## Defect formation energy and outward shift of the neighbours calculated for point defects in crystals that contain tellurium

Calculated values of the defect formation energy and outward shift of the neighbours are reported for 15 point defects in crystals that contain tellurium. All calculations were performed with VASP at the r2SCAN level.

| crystal | crystal structure | defect | defect formation energy (eV) | mean outward shift of neighbours (Å) |
|---|---|---|---|---|
| As2Te3 | – | Te-on-As antisite, sheet, cell of 30 atoms | 0.84 | 0.17 |
| GeTe | R3m | Te-on-Ge antisite, cell of 32 atoms | 0.69 | 0.13 |
| MgTe | P6_422 | Mg vacancy, cell of 23 atoms | 3.78 | 0.03 |
| Sc2GeTe4 | I-4m2 | Ge-on-Sc antisite (site 2 of 2), cell of 35 atoms | 3.93 | 0.03 |
| Ge4Te3S | Pm | Ge vacancy (next to 1 S and 5 Te), cell of 31 atoms | 0.36 | 0.02 |
| HgCdTe2 | P3m1 | Hg-on-Cd antisite, cell of 36 atoms | 0.76 | 0.01 |
| InTlTe2 | I4/mcm | In-on-Tl antisite, cell of 32 atoms | 0.43 | -0.01 |
| Ge4Te3Se | Pm | Se-on-Te antisite (site 1 of 2), cell of 32 atoms | -0.25 | -0.05 |
| Ge7Te6Se | R3 | Se-on-Te antisite (site 1 of 2), cell of 28 atoms | -0.24 | -0.06 |
| Mg6TeSe3S2 | P3m1 | Mg vacancy (next to 3 Se and 1 Te), cell of 47 atoms | 4.92 | -0.07 |
| ZnCdTe2 | P3m1 | Zn vacancy, cell of 35 atoms | 2.56 | -0.08 |
| Cd2TeSe | P-4m2 | Se-on-Te antisite, cell of 32 atoms | -0.39 | -0.13 |
| MgCdTe2 | P3m1 | Cd vacancy, cell of 35 atoms | 3.21 | -0.15 |
| SnTe | rock salt | Te vacancy, cell of 31 atoms | 1.37 | -0.22 |
| Sb4Te3Se3 | – | Sb vacancy (site 1 of 4), sheet, cell of 19 atoms | 1.92 | -0.44 |

The upper end of the defect formation energy range is occupied by the Mg vacancy in Mg6TeSe3S2 (4.92 eV) and the lower end by the Se-on-Te antisite in Cd2TeSe (-0.39 eV). A clear connection between defect formation energy and outward shift of the neighbours cannot be established from these data. A mean defect formation energy of 3.97 eV is found for the 3 crystals that contain magnesium, and of 1.00 eV for the others.